**Computed longitudinal speed of sound, density and shear modulus of crystals that contain platinum**

The longitudinal speed of sound, density and shear modulus given here for 11 crystals that contain platinum came from PET-OMAD-S calculations run in UPET.

```
crystal      structure  longitudinal speed of sound (km/s)  density (g/cm³)  shear modulus (GPa)
AgPtMo6           Pm-3                               5.611           11.911                   91
Al3Pt            Pm-3n                               5.101            7.601                   54
Nb6AuPt           Pm-3                               4.911           11.523                   67
ZrPtGe    half-Heusler                               4.688           10.335                   59
Pt5S4           P2_1/c                               4.431           12.392                   59
Ta6AlPt           Pm-3                               4.399           16.045                   87
Pt6Si2Ge          Cmmm                               4.307           15.318                   57
YPtSb     half-Heusler                               4.248            9.666                   52
Pt4SiGe           Cmmm                               4.204           15.409                   51
CaZnGaPt           R3m                               3.616            7.626                   27
Cd8Cu3Pt         Pm-3m                               3.278            8.894                   15
```

In most pairs of crystals, the one with the higher shear modulus also had the higher longitudinal speed of sound. An example that did not follow was Ta6AlPt against Al3Pt. The shear modulus was 87 GPa for Ta6AlPt and 54 GPa for Al3Pt, yet the longitudinal speed of sound of Ta6AlPt (4.399 km/s) was lower than that of Al3Pt (5.101 km/s).